Calculations with HSE06 in the unnamed plane-wave code give the band gaps of the 11 crystals that contain oxygen listed in the table below. The geometry of each crystal comes from an earlier relaxation with r2SCAN, which is a different method from the one used here. One column stands apart: the mean atomic mass is fixed by the formula and is not a result of the calculations.

<table>
<tr><th>crystal</th><th>structure</th><th>mean atomic mass (u)</th><th>band gap (eV)</th></tr>
<tr><td>Si3GeO8</td><td>Cmmm</td><td>23.7</td><td>6.15</td></tr>
<tr><td>LuInO3</td><td>R-3c</td><td>67.6</td><td>3.17</td></tr>
<tr><td>HfTiPb2O6</td><td>Amm2</td><td>73.7</td><td>3.84</td></tr>
<tr><td>AlSbO3</td><td>R3m</td><td>39.3</td><td>4.29</td></tr>
<tr><td>ZnAlNO</td><td>Pmc2_1</td><td>30.6</td><td>3.44</td></tr>
<tr><td>CuScO2</td><td>R-3m</td><td>35.1</td><td>3.60</td></tr>
<tr><td>LuCuO2</td><td>R-3m</td><td>67.6</td><td>3.91</td></tr>
<tr><td>HfTi2RuO8</td><td>Pm</td><td>41.9</td><td>1.72</td></tr>
<tr><td>Ba3Nb2O8</td><td>R-3m</td><td>55.8</td><td>6.14</td></tr>
<tr><td>Ba2TaAlO6</td><td>Fm-3m</td><td>57.9</td><td>5.17</td></tr>
<tr><td>TiO2</td><td>Pbca</td><td>26.6</td><td>3.86</td></tr>
</table>

Of all the crystals in the table, Si3GeO8 has the largest band gap, 6.15 eV, and HfTi2RuO8 the smallest, 1.72 eV. In this set of crystals, knowing the band gap tells us little about the mean atomic mass. The two show no clear connection. A similar band gap does not mean a similar mean atomic mass, as HfTiPb2O6 and TiO2 show. Their band gap is 3.84 eV and 3.86 eV, their mean atomic mass 73.7 u and 26.6 u. The 3 crystals that contain titanium have a mean band gap of 3.14 eV, the others one of 4.48 eV.